**Computed Poisson's ratio, longitudinal speed of sound and lattice parameter a, crystals with the zinc-blende structure**

For 9 crystals with the zinc-blende structure I calculated the Poisson's ratio, longitudinal speed of sound and lattice parameter a with SevenNet-0, using SevenNet. The results are in the table.

```
crystal  Poisson's ratio  longitudinal speed of sound (km/s)  a (Å)
HfN                 0.42                                 4.6  4.909
CuSe                0.41                                 4.0  5.505
InSb                0.35                                 3.2  6.635
LiCl                0.34                                 4.4  5.528
GaSb                0.33                                 3.4  6.218
SiGe                0.32                                 5.6  5.596
MgO                 0.32                                 7.9  4.619
MgSe                0.32                                 4.8  5.998
AlN                 0.29                                10.2  4.400
```

Sorting by longitudinal speed of sound roughly reverses the order by lattice parameter a, since higher longitudinal speeds of sound tend to come with smaller lattice parameters a. One pair that does not fit is MgSe (longitudinal speed of sound 4.8 km/s, lattice parameter a 5.998 Å) and CuSe (longitudinal speed of sound 4.0 km/s, lattice parameter a 5.505 Å). The longitudinal speed of sound of MgSe is higher, and still its lattice parameter a is larger. InSb has the largest lattice parameter a in the table, 6.635 Å, and AlN has the smallest lattice parameter a, 4.400 Å.